Here are 10 crystals that contain lithium. For each one we give the density of states near the Fermi level, net spin moment per atom and degree of spin polarisation near the Fermi level, calculated with PBE in VASP 6.6.1.

| crystal | DOS within 0.2 eV of the Fermi level (states/eV per atom) | net moment per atom (μB) | degree of spin polarisation (%) |
|---|---|---|---|
| LiSmHg2 (Heusler) | 2.445 | 1.534 | 63.3 |
| LiErHg2 (Heusler) | 1.800 | 0.638 | 61.9 |
| LiMnO2 (R-3m) | 0.708 | 0.999 | 92.8 |
| Li3Mn2Zn3 (P4mm) | 0.627 | 0.907 | 42.2 |
| Li2MnZnO4 (P-6m2) | 0.493 | 0.375 | 99.6 |
| LiScFe2O4 (P4/mmm) | 0.454 | 0.703 | 58.8 |
| NaLiNi2O4 (P2/m) | 0.429 | 0.250 | 94.2 |
| LiNi2AgO4 (P2/m) | 0.373 | 0.182 | 23.2 |
| Li2HfCoP2 (P-4m2) | 0.342 | 0.159 | 63.8 |
| Li2ScVO4 (P2/m) | 0.332 | 0.250 | 100.0 |

LiSmHg2 has the highest density of states near the Fermi level in the table, at 2.445 states/eV per atom. Li2ScVO4 has the lowest density of states near the Fermi level, at 0.332 states/eV per atom. Compare the net spin moment per atom with the density of states near the Fermi level. On the whole, a larger net spin moment per atom comes with a higher density of states near the Fermi level.

The tendency does not always hold. For Li3Mn2Zn3 the net spin moment per atom is 0.907 μB, for LiErHg2 it is 0.638 μB. The density of states near the Fermi level of Li3Mn2Zn3 is 0.627 states/eV per atom, which is lower than the 1.800 states/eV per atom of LiErHg2. Among the crystals that contain oxygen, 6 in all, the mean density of states near the Fermi level is 0.465 states/eV per atom. Among the others it is 1.303 states/eV per atom.